### Calculated values for crystals of space group P4/mmm, mean nearest-neighbour distance and density

Using EAM in LAMMPS, we computed the mean nearest-neighbour distance and density of 8 crystals of space group P4/mmm. The table summarizes what came out. Unlike the other columns, the mean atomic mass needs no calculation, since the formula alone determines it.

\begin{tabular}{lrrr}
\hline
crystal & mean atomic mass (u) & mean nearest-neighbour distance (Å) & density (g/cm³) \\
\hline
Ni3Pt & 93 & 2.49 & 13.3 \\
Co2NiCu3 & 61 & 2.52 & 8.9 \\
TiTaCo6 & 73 & 2.59 & 9.7 \\
CoNiPd2 & 83 & 2.64 & 10.4 \\
W5Mo3 & 151 & 2.74 & 15.8 \\
TaMo5 & 110 & 2.74 & 11.5 \\
TiW3 & 150 & 2.75 & 15.4 \\
PtMo & 146 & 2.76 & 15.3 \\
\hline
\end{tabular}

The mean nearest-neighbour distance spans a range from 2.49 Å for Ni3Pt up to 2.76 Å for PtMo. The table shows a positive tendency between mean atomic mass and mean nearest-neighbour distance. A higher mean atomic mass mostly comes with a larger mean nearest-neighbour distance. When Ni3Pt and TiTaCo6 are compared, the tendency is reversed: Ni3Pt has the higher mean atomic mass, 93 u against 73 u, yet its mean nearest-neighbour distance is smaller, 2.49 Å against 2.59 Å. A second exception is W5Mo3, which has a higher mean atomic mass than PtMo (151 u against 146 u), yet its mean nearest-neighbour distance is smaller than that of PtMo (2.74 Å against 2.76 Å).